Minimum direct gap, electron affinity and ionisation energy for films with (0001) faces

For each of 13 films with (0001) faces, the file records the minimum direct gap, electron affinity and ionisation energy as calculated with HSE06@PBE using GPAW. All structures were relaxed with PBE in an earlier step, and were not relaxed again for these calculations.

| crystal | crystal structure | film | minimum direct gap (eV) | electron affinity (eV) | ionisation energy (eV) |
|---|---|---|---|---|---|
| SnO2(0001) | P3_121 | 10.6 Å | 3.310 | 5.58 | 8.878 |
| SiO2(0001) | P3_221 | 18.4 Å | 5.586 | 4.26 | 9.793 |
| In2Rh4S9(0001) | – | 8 Å, In at the surface | 2.058 | 4.05 | 6.060 |
| Ga2O3(0001) | R-3c | 9.1 Å | 4.326 | 3.90 | 8.166 |
| Si3N4(0001) | – | 7 Å, N at the surface | 3.256 | 3.41 | 6.669 |
| SrCd2P2(0001) | P-3m1 | 7.3 Å | 1.407 | 3.22 | 4.630 |
| MgSnO3(0001) | R-3 | 19.0 Å | 4.403 | 3.11 | 7.445 |
| AlGaO3(0001) | R-3 | 8.9 Å | 5.237 | 2.65 | 7.885 |
| MgGeO3(0001) | R-3 | 9.3 Å | 5.399 | 1.82 | 7.163 |
| K3P(0001) | P6_3/mmc | 15.2 Å | 0.887 | 1.75 | 2.548 |
| LiTaO3(0001) | R-3 | 19.3 Å | 6.348 | 1.65 | 7.947 |
| Al2O3(0001) | R-3c | 17.5 Å | 6.471 | 1.40 | 7.872 |
| Y2O3(0001) | R-3c | 10.1 Å | 3.933 | 0.99 | 4.769 |

As a rule, though not without exception, a higher ionisation energy is accompanied by a larger minimum direct gap in this set. One counter-example is SnO2(0001), whose ionisation energy of 8.878 eV is higher than the 7.163 eV of MgGeO3(0001). Even so, its minimum direct gap is smaller, at 3.310 eV compared with 5.399 eV. Of the crystals listed, K3P(0001) has the smallest minimum direct gap (0.887 eV) and Al2O3(0001) the largest (6.471 eV).